For 9 crystals that contain zirconium, the effective electron mass and minimum direct gap were calculated with AM05, using SIESTA 5.4.2, and the results are collected in the following table. Prior to these calculations, all structures were relaxed with PBEsol. Of the quantities listed, only the mean atomic mass is independent of the calculations, since it is fixed by the formula.

```
crystal             electron mass (mₑ)  minimum direct gap (eV)  mean atomic mass (u)
ZrHf3O8 (P-4m2)                   0.91                    4.265                 62.89
SrZrO3 (Imma)                     0.61                    3.619                 45.37
Sr3Zr2TiO9 (Cmmm)                 0.61                    2.841                 42.48
BaZr2PbO6 (Amm2)                  0.60                    3.701                 62.30
Ba3ZrTi2O9 (P-3m1)                0.57                    2.288                 49.53
SrZr2PbO6 (I-42m)                 0.50                    3.408                 57.33
SrCaZr2O6 (Fm-3m)                 0.48                    3.214                 40.61
Mg2ZrTiO6 (Fm-3m)                 0.28                    1.225                 28.37
Ba2ZrPbO6 (P4/mmm)                0.19                    0.706                 66.91
```

ZrHf3O8 stands at the upper end of the range, with an effective electron mass of 0.91 mₑ, and Ba2ZrPbO6 at the lower end, with 0.19 mₑ. A larger effective electron mass is, for the most part, accompanied by a larger minimum direct gap. Sr3Zr2TiO9 departs from this tendency. Its effective electron mass is larger than that of SrZr2PbO6 (0.61 mₑ against 0.50 mₑ), yet its minimum direct gap is smaller (2.841 eV against 3.408 eV).